Minimum direct gaps for a set of crystals of space group C2/m

Using VASP with HSE06, the minimum direct gaps were calculated for 11 crystals of space group C2/m, and the table below gives the values. Before these calculations, all structures were relaxed with r2SCAN. Derived from the formula alone, the mean atomic mass is not a calculated result.

| crystal | minimum direct gap (eV) | mean atomic mass (u) |
|---|---|---|
| HfSiSn2O8 | 4.3 | 47.67 |
| VGaO4 | 3.8 | 30.78 |
| In4GeO8 | 2.9 | 50.76 |
| YScInN3 | 2.6 | 48.45 |
| NbCuO3 | 2.3 | 40.89 |
| HfMoN2O2 | 2.0 | 55.74 |
| YCu3Au2O6 | 1.6 | 64.12 |
| HfTiSn2S8 | 1.0 | 60.02 |
| LaSc6GaN8 | 0.7 | 36.90 |
| LaSc6InN8 | 0.7 | 39.72 |
| LaSc6AlN8 | 0.4 | 34.23 |

As far as this table shows, the mean atomic mass cannot be told from the minimum direct gap. With 4.3 eV, HfSiSn2O8 shows the largest minimum direct gap of the set, whereas LaSc6AlN8, at 0.4 eV, shows the smallest minimum direct gap. Some of these crystals exist only on paper, and calculations like these do not show which of them can be made.